**Crystals of two elements: shortest interatomic distance, density and c/a ratio**

Here we consider 9 crystals of two elements and report their shortest interatomic distance, density and c/a ratio, which were calculated at the PBEsol level with the unnamed plane-wave code. The column for mean atomic mass is derived from the chemical formula rather than from the calculations.

```
crystal              mean atomic mass (u)  shortest distance (Å)  density (g/cm³)    c/a
Rb3Bi (P6/mmm)                        116                  3.606             2.86  1.096
ZrSe2 (CdI2 type)                      83                  2.655             6.10  1.595
CuAu (P4/mmm)                         130                  2.680            15.22  1.264
TaO2 (CdI2 type)                       71                  2.061             9.80  1.549
TiAl2 (I4_1/amd)                       34                  2.706             3.62  6.128
SiO2 (P4_12_12)                        20                  1.619             2.25  1.394
SiO2 (I4/mmm)                          20                  1.607             1.89  0.585
WSe2 (2H-MoS2 type)                   114                  2.511            10.12  3.842
HgI2 (2H-MoS2 type)                   151                  3.012             7.75  3.331
```

A higher mean atomic mass generally goes along with a higher density in this set. Among the departures from this tendency is Rb3Bi. Its mean atomic mass of 116 u exceeds the 71 u of TaO2, whereas its density (2.86 g/cm³) is lower than the 9.80 g/cm³ found for TaO2. Density is the mean atomic mass divided by the volume per atom, so heavier atoms can be offset by a larger volume. This is what happens for Rb3Bi, whose volume per atom is 67.6 Å³, compared with 12.0 Å³ for TaO2, making Rb3Bi the less dense crystal. Likewise, HgI2 has a higher mean atomic mass than WSe2 (151 u and 114 u, respectively), but the density of HgI2 is lower: 7.75 g/cm³, compared with 10.12 g/cm³ for WSe2. The lower density of HgI2 follows from the space its atoms occupy. Its volume per atom is 32.4 Å³, compared with 18.7 Å³ for WSe2, and this outweighs the heavier atoms, because density is mean atomic mass over volume per atom. Consider Rb3Bi and WSe2: their mean atomic masses nearly coincide (116 u and 114 u), whereas the density is 2.86 g/cm³ for the former and 10.12 g/cm³ for the latter. Among these crystals, CuAu has the highest density, at 15.22 g/cm³, while SiO2 (I4/mmm) has the lowest, at 1.89 g/cm³.